# Density, bulk modulus and Young's modulus calculated for crystals of space group R3m

Using SevenNet, we computed the density, bulk modulus and Young's modulus of 19 crystals of space group R3m at the SevenNet-l3i5 level. The results are listed in the table.

```
crystal      density (g/cm³)  bulk modulus (GPa)  Young's modulus (GPa)
InCdSbSe                 5.3               40.70                     35
TaNbCo9Mo               10.5              229.21                    173
VMoC                     7.4              223.58                    173
Cu2PtIr                 15.4              222.36                    193
ZnAl2Ga2Pt               6.9               86.42                     44
MgHg3Se2S2               6.3               44.96                     39
AlIn3Bi2P2               5.7               40.41                     32
Hg7SeS6                  7.2               48.06                     37
MgGa3InCdO8              5.8              149.80                    148
Sb5As3                   6.0               33.24                     42
V4SeS7                   3.8               33.63                     27
Al3InSb3As               4.4               47.02                     46
HfTi3TaN5                9.3              268.30                    282
Al8Sb3AsP4               3.3               60.08                     76
InTlP2                   5.8               44.51                     71
HfNbSiC                  8.7              170.54                    210
Ta3Nb3Fe7               11.0              196.78                    180
Al2SbP                   3.4               58.69                     72
ZrNbPb2O6                7.9              123.66                    103
```

- In general, the bulk modulus increases with the density, so that a higher density mostly goes along with a higher bulk modulus.
- This trend is not without exceptions. Sb5As3 has a higher density than Al8Sb3AsP4 (6.0 g/cm³ against 3.3 g/cm³), yet its bulk modulus is lower (33.24 GPa against 60.08 GPa).
- Another deviation is found when Hg7SeS6 is compared with MgGa3InCdO8. The higher density belongs to Hg7SeS6 (7.2 g/cm³, compared with 5.8 g/cm³ for MgGa3InCdO8), but the bulk modulus of Hg7SeS6, 48.06 GPa, is lower than that of MgGa3InCdO8, 149.80 GPa.
- Separating the 3 crystals that contain tantalum from the rest gives mean values of the density of 10.3 g/cm³ and 6.5 g/cm³, respectively.
- The density ranges from 3.3 g/cm³ for Al8Sb3AsP4 to 15.4 g/cm³ for Cu2PtIr.